Mean nearest-neighbour distance and surface energy of films that contain barium

This page collects calculated mean nearest-neighbour distance and surface energy for 14 films that contain barium. The calculations used PET-OMat-S in UPET.

```
crystal	crystal structure	film	mean nearest-neighbour distance (Å)	surface energy (J/m²)
BaHfCCl(11-20)	R3m	5.4 Å	2.368	0.497
BaNi2As2(101)	I4/mmm	11.6 Å	2.514	0.506
BaSeS(010)	Cc	4.9 Å	2.518	0.339
BaNiCuAs2(100)	I-4m2	6.3 Å	2.539	0.620
BaTiSe3(11-20)	P3m1	6.8 Å	2.540	-0.223
BaPd2As2(100)	I4/mmm	8.9 Å	2.665	0.514
BaPtAs(001)	P2_13	10.2 Å	2.714	0.567
Ba4In2Te2S5(100)	P4/mbm	12.7 Å	2.765	0.347
BaHfAs2(11-20)	R-3m	8.0 Å	2.776	0.619
BaSi(100)	Cmcm	4.9 Å	2.834	0.485
BaHfBiSb(11-20)	R3m	4.4 Å	3.028	0.391
Ba3NaN(11-20)	P6_3/mmc	12.5 Å	3.028	0.105
BaS(110)	rock salt	9.1 Å	3.048	0.606
Ba2Ca5(100)	C2/m	13.1 Å	3.893	0.331
```

Of all entries, BaNiCuAs2(100) has the highest surface energy, 0.620 J/m². BaTiSe3(11-20) has the lowest one, -0.223 J/m². The surface energy does not follow the mean nearest-neighbour distance in any obvious way. The mean nearest-neighbour distance of BaNi2As2(101) (2.514 Å) is close to that of BaTiSe3(11-20) (2.540 Å). The surface energy, however, is 0.506 J/m² for BaNi2As2(101) and -0.223 J/m² for BaTiSe3(11-20).